For 20 crystals of space group I-4m2, the table gives the density and mean nearest-neighbour distance as calculated with MACE-MPA-0 in MACE. One column is not a calculated result: the mean atomic mass, which is fixed by the formula.

```
crystal       density (g/cm³)  mean atomic mass (u)  mean nearest-neighbour distance (Å)
TiAg2PbO4                 7.8                  66.9                                2.151
Hf4CN                    12.9                 123.3                                2.220
TiMnN                     5.7                  38.9                                2.017
MgTi2Ga                   4.5                  47.4                                2.808
SnPb                      8.8                 163.0                                3.170
Cd3SeS2                   4.8                  80.1                                2.601
LaGeSn                    6.6                 110.1                                2.877
CsRbSnBr2Cl4              3.4                  71.0                                2.811
GaIn2N3                   6.5                  56.9                                2.089
BaCoNiAs2                 6.7                  81.0                                2.560
AlIn2Sb2N                 5.4                  85.7                                2.464
AlIn4As5                  5.1                  86.1                                2.624
HfVNiSi2                  7.9                  68.9                                2.444
LuTaO4                    8.0                  70.0                                2.021
CrCd2MoO8                 4.8                  41.7                                1.831
MgHg2Te3                  6.2                 134.7                                2.855
Al5Sb3As2                 4.0                  65.0                                2.574
SnSb2Te4                  6.1                 124.7                                3.053
CaCoAgAs2                 6.2                  71.3                                2.673
InGeSbTe4                 6.2                 117.1                                2.987
```

In most cases, a crystal with a higher mean atomic mass also has a larger mean nearest-neighbour distance. Compare Hf4CN with MgTi2Ga. The mean atomic mass of Hf4CN is higher (123.3 u against 47.4 u), while its mean nearest-neighbour distance is smaller (2.220 Å against 2.808 Å).